**Calculated minimum direct gaps of crystals of four elements**

The minimum direct gaps given below for 17 crystals of four elements were obtained from G0W0@r2SCAN calculations performed with VASP. The atomic positions and cell parameters used were those obtained from a previous HSE06 relaxation. Unlike the other columns, the mean atomic mass is obtained from the formula alone and not from the calculations.

```
crystal      structure  mean atomic mass (u)  minimum direct gap (eV)
ScInB2O6           R-3                 27.74                      6.8
Li8TiSnO8         Amm2                 19.45                      6.1
La2ScInO6         C2/m                 53.36                      6.0
SrZrAl2O6          R32                 32.88                      5.4
HfGeN2O             Cc                 59.03                      4.9
Sc3In3WO12          R3                 45.01                      4.8
LaScAu2O4         C2/m                 80.23                      3.6
Li3AlGa2O6          Cm                 23.60                      3.5
LaInAu2O4         C2/m                 88.96                      2.8
LaAlAu2O4         C2/m                 77.98                      2.6
LaGaAu2O4         C2/m                 83.32                      2.3
Al4HgAs4Se         R3m                 68.72                      2.0
Al4Sb2AsP           Cm                 57.17                      1.8
Ga2BAs2P          Imm2                 55.18                      1.3
ZnSnAsP     I2_12_12_1                 72.50                      1.1
AlInSbAs          P3m1                 84.62                      0.7
MgSnPbSe3         P3m1                 97.85                      0.6
```

The values of minimum direct gap span the interval between 0.6 eV, for MgSnPbSe3, and 6.8 eV, for ScInB2O6. In most cases, a crystal whose mean atomic mass is higher has a minimum direct gap that is smaller. The trend does not hold for LaScAu2O4 and Ga2BAs2P. The mean atomic mass is higher for LaScAu2O4 (80.23 u) than for Ga2BAs2P (55.18 u), but the minimum direct gap of LaScAu2O4, 3.6 eV, is larger than the 1.3 eV of Ga2BAs2P. Replacing one element by the one below it in the same group does not shift the minimum direct gap in a single direction: LaAlAu2O4 2.6 eV, LaGaAu2O4 2.3 eV, LaInAu2O4 2.8 eV. A mean minimum direct gap of 4.4 eV is found for the 11 crystals that contain oxygen, and a mean of 1.2 eV for all others.